**Table of formation energy and mean nearest-neighbour distance for crystals that contain antimony**

For 8 crystals that contain antimony, the table gives the formation energy and mean nearest-neighbour distance as calculated with PBEsol in VASP 6.6.1. Only the formula is needed for the mean atomic mass, so it does not depend on the calculations.

| crystal | formation energy (eV/atom) | mean nearest-neighbour distance (Å) | mean atomic mass (u) |
|---|---|---|---|
| Mg3SbAsP4 (P-43m) | −0.124 | 2.551 | 43.7 |
| In2Ni3Pd3Sb2 (Pmm2) | −0.246 | 2.564 | 96.8 |
| SnSb (Pmna) | 0.029 | 3.060 | 120.2 |
| CuSbN2 (I-42d) | 0.462 | 2.044 | 53.3 |
| YGaSbP (Pmm2) | −0.366 | 2.534 | 77.8 |
| Sr4Bi3Sb4P (I4mm) | −0.482 | 2.891 | 124.6 |
| GaIn3Sb2As2 (P3m1) | −0.082 | 2.653 | 100.9 |
| TiGa3In2Sb6 (Pmm2) | −0.002 | 2.689 | 101.4 |

A higher mean atomic mass mostly goes with a larger mean nearest-neighbour distance in this table. Compare CuSbN2 with Mg3SbAsP4. The mean atomic mass of CuSbN2 is higher (53.3 u against 43.7 u), while its mean nearest-neighbour distance is smaller (2.044 Å against 2.551 Å). Looking at the mean nearest-neighbour distance column, the largest value belongs to SnSb (3.060 Å) and the smallest to CuSbN2 (2.044 Å).